Below are calculated ionisation energy and minimum direct gap for 6 films that contain cadmium. The calculations used PW91 and ran in GPAW. The atom positions and cell shapes come from an earlier relaxation with PBEsol.

| crystal | crystal structure | film | ionisation energy (eV) | minimum direct gap (eV) |
|---|---|---|---|---|
| MgZn2CdO4(010) | – | 11 Å, Cd at the surface | 5.14 | 0.7 |
| ZnCd2Te3(11-20) | P3m1 | 9.0 Å | 5.27 | 1.6 |
| CdTe(110) | zinc blende | 13.8 Å | 5.28 | 1.2 |
| ZnCdHgSe3(11-20) | P3m1 | 8.4 Å | 5.61 | 1.2 |
| ZnCdSe2(11-20) | P3m1 | 8.3 Å | 5.86 | 1.8 |
| CdS(110) | zinc blende | 4.2 Å | 5.98 | 2.1 |

In most cases, the crystal with the larger minimum direct gap also has the higher ionisation energy. Not every crystal fits. ZnCd2Te3(11-20) has a larger minimum direct gap than ZnCdHgSe3(11-20), 1.6 eV against 1.2 eV. Yet its ionisation energy is lower, 5.27 eV against 5.61 eV. CdS(110) has the highest ionisation energy in the table, at 5.98 eV. MgZn2CdO4(010) has the lowest, at 5.14 eV.